Table of maximum atomic spin moments for crystals of space group P-1 that contain oxygen

Below are the maximum atomic spin moments of 17 crystals of space group P-1 that contain oxygen. These were computed, not measured. We used r2SCAN as run in VASP. A prior relaxation with PBE+U supplied the crystal structures. Unlike the other columns, the mean atomic mass was not computed. It was derived from the formula.

```
crystal,max. spin moment of an atom (μB),mean atomic mass (u)
Mn3CuP2O9,4.5,29.0
Cd3FeC4O12,3.7,31.7
Rb4MnGe2O7,4.5,46.7
NaMnP2O7,3.8,22.9
V4Mn3Fe2O18,4.0,28.5
Na2Co2SO6,2.6,26.5
Cs2K2Co3O5,2.5,50.1
SrV2P4O14,1.9,25.6
Li2NiW2O8,1.7,43.7
BaScV2O6,1.8,38.0
Li2Co5Si4O14,2.7,25.8
KMnPO4,4.5,27.0
V7ZnO12,1.9,30.7
Na4CrFe3O8,4.1,27.5
Na2CoC2O6,2.7,20.4
LiNiI3O9,1.7,42.2
Ca5V3O12,0.9,27.3
```

Knowing the maximum atomic spin moment did not help to predict the mean atomic mass here. The two were not clearly related. The 5 crystals that contain manganese had a mean maximum atomic spin moment of 4.3 μB. The others averaged 2.4 μB.